# Maximum shift of a host atom and defect formation energy across point defects in crystals that contain gallium

For 11 point defects in crystals that contain gallium, maximum shift of a host atom and defect formation energy were calculated with MACE-MPA-0 in MACE and are tabulated below.

```
crystal      crystal structure                                                                                                 defect  max. shift of a host atom (Å)  defect formation energy (eV)
AlGaIn2Sb4                  Pm                                                                      Sb interstitial, cell of 33 atoms                           1.99                           2.0
GaP                   wurtzite                                                                       H interstitial, cell of 37 atoms                           0.73                           1.2
AlGaIn2P4                   Cm                                                              P vacancy (site 5 of 8), cell of 31 atoms                           0.56                           1.8
GaInCu2O4                P-3m1                                                                      In interstitial, cell of 33 atoms                           0.53                           3.0
LaGa2                   P6/mmm                                                                       O interstitial, cell of 25 atoms                           0.49                          −4.0
Ga6AsN5                   P3m1                                                             Ga vacancy (site 6 of 6), cell of 35 atoms                           0.27                          −0.7
Al6GaBP8                 F-43m                                                       Al-on-P antisite (next to 1 B), cell of 32 atoms                           0.25                           2.0
GaAlN2                   P-4m2                                                    N vacancy (next to 2 Al and 2 Ga), cell of 31 atoms                           0.15                           4.2
Al2Ga4InSb7                 Cm                                                      Al-on-Sb antisite (site 5 of 7), cell of 28 atoms                           0.12                           1.2
GaAlAs2                   P3m1  Al-on-As antisite (next to 3 Al and 1 Ga), −0.8% biaxial strain in the (0001) plane, cell of 36 atoms                           0.10                           2.4
MgGa2GeN4                 Pmm2                                                                    Ge-on-Ga antisite, cell of 32 atoms                           0.08                           1.1
```

Among these crystals, the Sb interstitial in AlGaIn2Sb4 shows the largest maximum shift of a host atom and the Ge-on-Ga antisite in MgGa2GeN4 the smallest, with 1.99 Å and 0.08 Å. Sorting by maximum shift of a host atom reveals no consistent pattern in the defect formation energy. A mean maximum shift of a host atom of 0.80 Å holds for the 4 crystals that contain indium, compared with 0.30 Å for the others. All defects are neutral. Their energies are for atom exchange with the pure elements.